The following table holds the surface energy and work function of 10 films that contain sodium. All values come from calculations with PBE in VASP.

| crystal | crystal structure | film | surface energy (J/m²) | work function (eV) |
|---|---|---|---|---|
| Na3WMo2O6(100) | C2/m | 5.1 Å | 1.533 | 2.4 |
| BaNa9(11-20) | P-6m2 | 5.8 Å | 0.217 | 2.7 |
| NaTl(001) | Fd-3m | 13.4 Å | 0.341 | 3.0 |
| Na2CuO2(010) | Immm | 9.1 Å | 0.588 | 3.1 |
| Na3Sb(10-10) | P6_3/mmc | 13.9 Å | 0.642 | 3.2 |
| NaIn2(10-11) | P6/mmm | 13.8 Å | 0.327 | 3.4 |
| Na2PdAs2(100) | Cmcm | 9.0 Å | 0.384 | 3.5 |
| NaHg2(10-10) | P6/mmm | 17.9 Å | 0.373 | 3.8 |
| Na2Au3(100) | Immm | 4.8 Å | 0.618 | 4.5 |
| NaMo3Se3(0001) | P6_3/m | 11.3 Å | 0.875 | 4.5 |

For these crystals, knowing the surface energy tells us little about the work function.